Using VASP 6.6.1 at the rVV10 level, we calculated the volume per atom, minimum optical phonon frequency and density of 11 crystals that contain antimony. The table summarizes the results.

| crystal | volume per atom (Å³) | min. optical phonon at Γ (cm⁻¹) | density (g/cm³) |
|---|---|---|---|
| Sb2As2S3 (R-3m) | 24.39 | -82.14 | 4.762 |
| NbFeSb (half-Heusler) | 18.16 | 196.13 | 8.247 |
| GeSb4Te7 (P-3m1) | 33.33 | 10.15 | 6.032 |
| Bi2Sb2S3 (R-3m) | 28.56 | 29.12 | 6.292 |
| GeSb2Te2S2 (R3m) | 28.38 | 37.08 | 5.311 |
| Tl4BiSb3 (I4/mmm) | 31.77 | -82.48 | 9.094 |
| Ge2Sb2Te5 (P-3m1) | 31.81 | -56.88 | 5.956 |
| Al2SbAs (R3m) | 27.27 | 58.31 | 3.815 |
| Sb2S3 (Pnma) | 25.50 | 20.56 | 4.425 |
| NbRuSb (half-Heusler) | 20.40 | 174.56 | 8.565 |
| NbCoSb (half-Heusler) | 18.32 | 181.22 | 8.267 |

Crystals with a larger volume per atom tend to have a lower minimum optical phonon frequency. The trend does not hold for Bi2Sb2S3 and Sb2As2S3. Although the volume per atom of Bi2Sb2S3 is larger (28.56 Å³ versus 24.39 Å³), its minimum optical phonon frequency, 29.12 cm⁻¹, is higher than that of Sb2As2S3, -82.14 cm⁻¹. At the extremes of minimum optical phonon frequency lie NbFeSb, with 196.13 cm⁻¹, and Tl4BiSb3, with -82.48 cm⁻¹. A mean minimum optical phonon frequency of 183.97 cm⁻¹ is found for the 3 crystals that contain niobium, against -8.29 cm⁻¹ for all others. In the table of phonon frequencies, a negative value represents an imaginary frequency. Such a mode shows that the structure is unstable in the given form.